PBEsol calculations performed in VASP provide the Grüneisen parameter and lattice thermal conductivity at 300 K of the 8 crystals that contain iron collected here.

```
crystal                Grüneisen parameter at 300 K  lattice thermal conductivity at 300 K (W/(m K))
TaFeSb (half-Heusler)                         1.607                                               29
FeSe2 (Pnnm)                                  1.513                                               30
FeP2 (Pnnm)                                   1.234                                               79
FeSi (P2_13)                                  1.565                                               24
NbFeSb (half-Heusler)                         1.620                                               28
VFeSb (half-Heusler)                          1.653                                               24
FeAs2 (Pnnm)                                  1.428                                               38
FeS2 (Pa-3)                                   1.498                                               49
```

Replacing one element successively by those below it in its group raises the lattice thermal conductivity at 300 K at each step (VFeSb 24 W/(m K), NbFeSb 28 W/(m K), TaFeSb 29 W/(m K)). A larger Grüneisen parameter is, for most entries, accompanied by a lower lattice thermal conductivity at 300 K. This does not apply to every pair. NbFeSb has a larger Grüneisen parameter than FeSi (1.620 and 1.565) and nevertheless a higher lattice thermal conductivity at 300 K (28 W/(m K) and 24 W/(m K)). The 3 crystals that contain antimony have a mean lattice thermal conductivity at 300 K of 27 W/(m K), compared with 44 W/(m K) for the others.